Ionisation energy and minimum direct gap of films that contain silicon

This memo covers 16 films that contain silicon. Their ionisation energy and minimum direct gap come from HSE06@PBE calculations run in GPAW and are given in the table that follows. Structural relaxation was done separately, with PBE, ahead of the calculations reported here.

| crystal | crystal structure | film | ionisation energy (eV) | minimum direct gap (eV) |
|---|---|---|---|---|
| SiO2(100) | rutile | 12.7 Å | 9.95 | 6.548 |
| SiGeO4(110) | I4_1md | 8.7 Å | 9.80 | 4.607 |
| HfSiO4(001) | I4_1/a | 10.5 Å | 8.76 | 6.655 |
| SiGeN2O(100) | P2_1 | 19.3 Å | 7.77 | 4.410 |
| ZnSiO3(100) | C2/m | 17.8 Å | 7.75 | 3.106 |
| SiS2(110) | – | 10 Å, S at the surface | 7.52 | 3.603 |
| Si5PbC6(10-10) | P31m | 14.4 Å | 6.38 | 2.782 |
| ZnSiP2(110) | I-42d | 13.4 Å | 6.03 | 1.746 |
| SiGe4(100) | C2/m | 5.8 Å, H-capped | 5.40 | 2.460 |
| Si3Ge2(100) | C2/m | 11.4 Å, H-capped | 5.03 | 1.736 |
| SiSn(10-10) | wurtzite | 7.4 Å, H-capped | 4.95 | 1.615 |
| Si3Ge(001) | C2/m | 20.0 Å, H-capped | 4.93 | 1.637 |
| Si2Ge(001) | C2/m | 19.2 Å, H-capped | 4.81 | 1.474 |
| SiGe2(001) | Cmcm | 13.1 Å, H-capped | 4.60 | 0.907 |
| Si2Ge3Sn(010) | Imm2 | 18.4 Å, H-capped | 4.47 | 1.065 |
| Mg4SiGe(11-20) | R-3m | 9.0 Å | 4.02 | 0.891 |

The table shows a positive tendency between ionisation energy and minimum direct gap. A higher ionisation energy mostly comes with a larger minimum direct gap. When SiO2(100) and HfSiO4(001) are compared, the tendency is reversed: SiO2(100) has the higher ionisation energy, 9.95 eV against 8.76 eV, yet its minimum direct gap is smaller, 6.548 eV against 6.655 eV. Group the rows into the 5 crystals that contain oxygen and the rest. The first group has a mean minimum direct gap of 5.065 eV, the second a mean of 1.811 eV. The minimum direct gap spans a range from 0.891 eV for Mg4SiGe(11-20) up to 6.655 eV for HfSiO4(001).